**Table of density and Fermi velocity for crystals that contain silver**

Below are 9 crystals that contain silver. For each one, VASP calculations at the PBE level give the density and Fermi velocity shown.

```
crystal            density (g/cm³)  mean Fermi velocity (×10⁵ m/s)
AgSn (CsCl type)             8.287                          11.615
Al2CuAg (P4/mmm)             6.118                           9.173
Al2CuAg (Pmm2)               6.090                           8.482
AgTe (NiAs type)             7.680                           6.103
YAg3 (Fm-3m)                 8.237                           6.035
AgRe (Cmmm)                 15.152                           5.264
TaAgIr2 (Heusler)           17.490                           4.221
AlAgPtRu (F-43m)            11.809                           3.310
Ti2AlAg (P4/mmm)             5.758                           2.696
```

Of all entries, TaAgIr2 shows the highest density (17.490 g/cm³) and Ti2AlAg the lowest (5.758 g/cm³). If you sort by density, the Fermi velocities come out with no clear pattern. Averaged over the 4 crystals that contain aluminium, the density comes to 7.444 g/cm³. The other crystals give a mean of 11.369 g/cm³. The density is 8.287 g/cm³ for AgSn and 8.237 g/cm³ for YAg3, almost equal. The Fermi velocity, however, is 11.615 ×10⁵ m/s for AgSn and 6.035 ×10⁵ m/s for YAg3.